Using MACE at the MACE-MPA-0 level, we obtained the Debye temperature and mean nearest-neighbour distance of 6 crystals of space group P6_3/mmc, as listed below.

```
crystal  elastic Debye temperature (K)  mean nearest-neighbour distance (Å)
Hf3AlC2                            442                                2.384
CuScO2                             431                                1.910
Al                                 399                                2.843
LiAuGe                             210                                2.703
CsTaCl3                            149                                2.755
Cs3CuO                             122                                3.069
```

There is a clear tendency for the Debye temperature to be lower in crystals whose mean nearest-neighbour distance is larger. For Hf3AlC2 and CuScO2, the trend does not hold: the mean nearest-neighbour distance is 2.384 Å for Hf3AlC2 and 1.910 Å for CuScO2, whereas the Debye temperature is 442 K and 431 K, respectively, so the Debye temperature of Hf3AlC2 is higher.